Listed below are 13 single layers together with their band gap, electron affinity and ionisation energy. These quantities were computed at the HSE06@PBE level, and GPAW was used for all calculations. Prior to these calculations, all structures were relaxed at the PBE+D3(BJ) level.

| crystal | band gap (eV) | electron affinity (eV) | ionisation energy (eV) |
|---|---|---|---|
| Zr2HfS6 | 2.078 | 4.84 | 6.91 |
| In2Cd2O5 | 1.915 | 6.96 | 8.87 |
| GeS2 | 2.547 | 3.77 | 6.31 |
| Hf3SeS5 | 1.835 | 4.73 | 6.57 |
| AlCl3 | 7.015 | 1.87 | 8.89 |
| PbI2 | 3.261 | 3.53 | 6.79 |
| AlClO | 7.372 | 1.51 | 8.89 |
| HfS3 | 2.033 | 4.44 | 6.47 |
| GaSe | 2.851 | 3.43 | 6.28 |
| Zr2HfSe6 | 1.221 | 4.70 | 5.92 |
| AlB3P2N2 | 2.681 | 3.26 | 5.94 |
| SrH4O3 | 6.075 | 1.12 | 7.20 |
| HC | 4.362 | 1.04 | 5.41 |

The smallest band gap is obtained for Zr2HfSe6, with 1.221 eV, and the largest for AlClO, with 7.372 eV. Crystals with a larger band gap tend to have a smaller electron affinity.

Contrary to this tendency, Zr2HfS6 has a larger band gap than Zr2HfSe6 (2.078 eV against 1.221 eV), while its electron affinity is larger (4.84 eV against 4.70 eV). The mean band gap amounts to 5.689 eV for the 3 crystals that contain aluminium and to 2.818 eV for the others.